Product of resistivity and mean free path and elastic constant C11 of crystals with the fcc structure from calculation

Calculations with LDA in VASP 6.6.1 provided the product of resistivity and mean free path and elastic constant C11 of the 8 crystals with the fcc structure listed here.

```
crystal  resistivity × mean free path (×10⁻¹⁶ Ω m²)  C11 (GPa)
Ir                                            3.684      667.0
Au                                            8.245      212.9
Li                                            9.130       17.6
Rh                                            3.176      503.9
Pt                                            3.408      380.8
Ti                                            4.927      144.6
Ag                                            8.155      165.9
Cu                                            6.384      229.6
```

Crystals with a larger product of resistivity and mean free path mostly have a lower elastic constant C11. The tendency fails for Au and Ti. Although Au has the larger product of resistivity and mean free path, 8.245 ×10⁻¹⁶ Ω m² against 4.927 ×10⁻¹⁶ Ω m², its elastic constant C11 of 212.9 GPa is higher than the 144.6 GPa of Ti. The elastic constant C11 ranges from 17.6 GPa for Li to 667.0 GPa for Ir.